## Results for crystals that contain zinc: minimum direct gaps

The table lists the minimum direct gaps of 15 crystals that contain zinc, which I calculated with WC in Elk. The calculations start from structures previously relaxed with PBE. Unlike the other columns, the mean atomic mass follows directly from the formula.

| crystal | structure | minimum direct gap (eV) | mean atomic mass (u) |
|---|---|---|---|
| MgZn3S4 | Pmm2 | 2.104 | 44 |
| Zn2Cd2SeS3 | Pm | 0.723 | 66 |
| Zn2TeSe | R3m | 0.347 | 84 |
| Mg3Zn2O5 | I4/mmm | 2.835 | 28 |
| MgZn2CdSe4 | P-42m | 1.077 | 73 |
| ZnSnP2 | I-42d | 0.572 | 62 |
| Li2ZnSnS4 | I-42m | 1.623 | 41 |
| Zn2SeS | P6_3mc | 1.196 | 60 |
| CdZnS2 | P3m1 | 1.151 | 60 |
| MgZnO2 | P3m1 | 1.636 | 30 |
| ZnGeP2 | I-42d | 1.079 | 50 |
| KZnF3 | cubic perovskite | 5.045 | 32 |
| MgZnSe2 | R-3m | 0.582 | 62 |
| Li2ZnSnS4 | I-4 | 2.025 | 41 |
| ZnCd2Te2Se | P3m1 | 0.263 | 104 |

Broadly, the minimum direct gap falls as the mean atomic mass rises across the table, though not in every case. MgZn2CdSe4 and ZnSnP2 go against this. MgZn2CdSe4 has the higher mean atomic mass of the two (73 u against 62 u), but its minimum direct gap of 1.077 eV is larger than the 0.572 eV of ZnSnP2. MgZn3S4 likewise does not follow the tendency when compared with MgZnO2. Its mean atomic mass is higher (44 u versus 30 u), but its minimum direct gap is larger (2.104 eV versus 1.636 eV). At the top of the range in minimum direct gap is KZnF3 with 5.045 eV, at the bottom ZnCd2Te2Se with 0.263 eV. The calculations say nothing about whether each of these crystals can actually be made. Some are known only on paper.